**Calculated formation energy, effective electron mass and band gap of crystals of space group Pmmm**

The following table gives calculated values of formation energy, effective electron mass and band gap for 11 crystals of space group Pmmm. The calculations were carried out in VASP at the PBEsol level.

```
crystal       formation energy (eV/atom)  electron mass (mₑ)  band gap (eV)
BaSrHfTiO6                       −3.3523                0.60          2.349
Sr5CdO6                          −2.5311                0.40          2.184
MgZnO2                           −2.1046                0.27          2.083
NaZnHBr2                         −0.8205                0.69          1.510
Rb2SrSnIBr5                      −1.6009                0.24          1.117
ScInN2                           −0.9479                0.32          1.092
Cs2CdPbBrCl5                     −1.5044                0.34          1.014
Cs2SnPbIBr5                      −1.3305                0.14          0.654
YSc3In2N6                        −1.2430                0.27          0.630
Rb2SnPbIBr5                      −1.2660                0.14          0.604
K2SnPbIBr5                       −1.2177                0.13          0.570
```

As a rule, though not without exceptions, the crystals with a larger band gap are also those with a larger effective electron mass. An exception to the trend appears when MgZnO2 is compared with Cs2CdPbBrCl5. The band gap of MgZnO2, 2.083 eV, is larger than that of Cs2CdPbBrCl5, 1.014 eV, and still its effective electron mass is smaller, 0.27 mₑ against 0.34 mₑ. In the results for Sr5CdO6 and NaZnHBr2, the expected ordering is broken once more, as the effective electron mass of Sr5CdO6, 0.40 mₑ, is smaller than the 0.69 mₑ of NaZnHBr2, even though Sr5CdO6 has the larger band gap, with 2.184 eV compared with 1.510 eV. Measured band gaps are usually larger than those calculated with PBEsol.